### Calculated Fermi velocity and density of states near the Fermi level of crystals of space group P-6m2

For 11 crystals of space group P-6m2, the Fermi velocity and density of states near the Fermi level listed here were calculated with r2SCAN+rVV10, using VASP 6.6.1. Prior to the calculations, rev-vdW-DF2 was used to relax the crystal structures. The mean atomic mass is given by the chemical formula alone and was not calculated.

| crystal | mean Fermi velocity (×10⁵ m/s) | mean atomic mass (u) | DOS within 0.2 eV of the Fermi level (states/eV per atom) |
|---|---|---|---|
| FeBN2 | 3.5 | 23.67 | 0.385 |
| CaSiN2 | 3.2 | 24.04 | 0.747 |
| CoBN2 | 5.8 | 24.44 | 0.371 |
| ZnSiN2 | 3.5 | 30.37 | 0.371 |
| SiGeN2 | 5.1 | 32.18 | 0.447 |
| SrSiN2 | 5.0 | 35.93 | 0.491 |
| BaSiN2 | 6.2 | 48.36 | 0.391 |
| ZnSnN2 | 3.1 | 53.03 | 0.189 |
| SiPbN2 | 4.5 | 65.82 | 0.559 |
| HgSnPN | 3.7 | 91.07 | 0.681 |
| SiPb2C | 4.1 | 113.62 | 0.678 |

Judging from this table, the mean atomic mass says little about the Fermi velocity. At the top of the range in Fermi velocity stands BaSiN2 with 6.2 ×10⁵ m/s, while ZnSnN2, with 3.1 ×10⁵ m/s, sits at the bottom.